For 11 crystals of space group R-3m that contain oxygen, the elastic constant C44, maximum zone-centre phonon frequency without LO shift and transverse speed of sound were calculated with PET-OMat-S, using UPET 0.3.1. The values are given in the table below.

| crystal | C44 (GPa) | max. phonon at Γ, no LO shift (cm⁻¹) | transverse speed of sound (km/s) |
|---|---|---|---|
| EuMnO2 | 46 | 395.22 | 2.44 |
| PtSnO2 | 17 | 477.34 | 1.47 |
| Li3PdRu3O8 | 22 | 515.23 | 2.00 |
| Co2Ni3O5 | 85 | 535.74 | 3.56 |
| AuAsO2 | 10 | 544.96 | 1.62 |
| Li4NiRu3O8 | 38 | 545.82 | 2.79 |
| Li3Fe3PdO8 | 25 | 560.96 | 3.33 |
| Li4Cr3NiO8 | 33 | 563.11 | 3.68 |
| Mg2ZnCdO4 | 62 | 595.92 | 3.56 |
| Li3Ni3RuO8 | 25 | 625.24 | 3.07 |
| Li2Cr3SO8 | 72 | 636.12 | 4.20 |

The elastic constant C44 ranges from 10 GPa for AuAsO2 to 85 GPa for Co2Ni3O5. A higher transverse speed of sound tends to go with a higher elastic constant C44 in this table. An exception is found in Li3Fe3PdO8 and EuMnO2: Li3Fe3PdO8 has the higher transverse speed of sound of the two (3.33 km/s against 2.44 km/s), yet its elastic constant C44 is lower than that of EuMnO2 (25 GPa against 46 GPa).